## Computed basal-plane Drude plasma energy and maximum zone-centre phonon frequency without LO shift, crystals of space group P6/mmm

This data set lists the basal-plane Drude plasma energy and maximum zone-centre phonon frequency without LO shift of 7 crystals of space group P6/mmm. All values were calculated with PBEsol in the unnamed plane-wave code.

```
crystal,basal-plane Drude plasma energy (eV),"max. phonon at Γ, no LO shift (cm⁻¹)"
LaCu2,5.66,190.60
TiB2,3.69,900.60
TiCu2,4.56,248.92
In2Ni3Ag,4.15,249.99
ZrB2,4.53,786.45
TaCu2,2.76,259.79
Ni3Sn2Sb,4.54,250.24
```

At 5.66 eV, the basal-plane Drude plasma energy of LaCu2 is the highest in the table, whereas that of TaCu2, at 2.76 eV, is the lowest. In most cases, the entries with a higher maximum zone-centre phonon frequency without LO shift are those with a lower basal-plane Drude plasma energy. One counter-example is TiB2, whose maximum zone-centre phonon frequency without LO shift of 900.60 cm⁻¹ is higher than the 259.79 cm⁻¹ of TaCu2. Even so, its basal-plane Drude plasma energy is higher, at 3.69 eV compared with 2.76 eV.